**Mean nearest-neighbour distance and density of crystals that contain phosphorus**

Below are mean nearest-neighbour distance and density for 17 crystals that contain phosphorus. These are calculated values, obtained with PBE in VASP. Mean atomic masses are given from the formula and are not calculation results.

```
crystal          structure  mean nearest-neighbour distance (Å)  density (g/cm³)  mean atomic mass (u)
Zr5Bi3P           P6_3/mcm                               2.8508             9.14                123.78
In6Sb3As2P            P31m                               2.6934             5.27                102.92
In8SbAs6P               Cm                               2.6613             5.26                 95.05
Sr4Pd8BiSbAs4P2       I4mm                               2.7054             7.47                 94.71
AlIn3Sb2P2              Cm                               2.5653             4.75                 84.61
Ga6Sb3As2P            P31m                               2.5032             5.07                 80.37
Nb2As3P               C2/m                               2.5910             6.84                 73.59
Ti3P2Te3             P-62m                               2.7256             6.06                 73.54
LuScP2              P4/mmm                               2.7160             5.84                 70.47
BaNaGa2InP4          P-42m                               2.6221             3.61                 59.83
Ca4Cd4AsP3Cl4        P-6m2                               2.6786             3.40                 57.47
Cr3P                 I-42m                               2.2961             6.77                 46.74
Al4As3P              I-42m                               2.4289             3.31                 45.46
Al4SbPS3             P-6m2                               2.4559             3.12                 39.65
Al4Ga4P7N               Cm                               2.2715             3.28                 38.60
LiBe2AgP2             P4mm                               2.3427             3.91                 32.46
Al3B5P4N4               Cm                               1.7188             2.71                 19.68
```

The mean atomic mass and the density tend to increase together in this table. AlIn3Sb2P2 and Cr3P go against this tendency. AlIn3Sb2P2 has the higher mean atomic mass of the two (84.61 u against 46.74 u). Yet its density is lower: 4.75 g/cm³ against 6.77 g/cm³. AlIn3Sb2P2 is less dense than Cr3P even though its atoms are heavier. This is because its atoms take up more room, at 29.560 Å³ per atom against 11.465 Å³.

With PBE, volumes tend to be slightly too large. This makes the densities slightly too low.